We calculated the lattice parameter a, formation energy and density of states near the Fermi level of 14 crystals with the Heusler structure with PBE in GPAW. The table collects the results.

| crystal | a (Å) | formation energy (eV/atom) | DOS within 0.2 eV of the Fermi level (states/eV per atom) |
|---|---|---|---|
| Sr2LaIn | 8.488 | 0.0334 | 1.6 |
| InCdSn2 | 7.525 | 0.0947 | 0.6 |
| ScInSn2 | 7.433 | −0.0638 | 1.1 |
| Li2LuMg | 7.050 | 0.1017 | 1.1 |
| ZnIn2Ag | 7.038 | 0.0940 | 0.4 |
| Li2CuBi | 6.530 | −0.2182 | 0.4 |
| NiAg2Sn | 6.516 | 0.1722 | 0.5 |
| Li2CuSb | 6.363 | −0.2952 | 0.3 |
| TaAl2Ni | 6.185 | −0.0497 | 0.9 |
| NbAlRu2 | 6.182 | −0.6420 | 0.1 |
| InNi2Ge | 6.134 | −0.0409 | 0.4 |
| AlCu2Ag | 6.102 | −0.0761 | 0.3 |
| Li2CuAs | 6.050 | −0.3361 | 0.3 |
| LiAl2Ni | 5.896 | −0.4676 | 0.3 |

Crystals with a larger lattice parameter a tend to have a higher density of states near the Fermi level. Compared with TaAl2Ni, ZnIn2Ag has the larger lattice parameter a (7.038 Å against 6.185 Å), yet its density of states near the Fermi level is lower, at 0.4 states/eV per atom against 0.9 states/eV per atom.

Likewise, Li2CuSb has a larger lattice parameter a than InNi2Ge (6.363 Å vs. 6.134 Å) but a lower density of states near the Fermi level (0.3 states/eV per atom vs. 0.4 states/eV per atom). The lattice parameter a of TaAl2Ni (6.185 Å) is close to that of NbAlRu2 (6.182 Å), whereas their density of states near the Fermi level differs clearly, at 0.9 states/eV per atom and 0.1 states/eV per atom.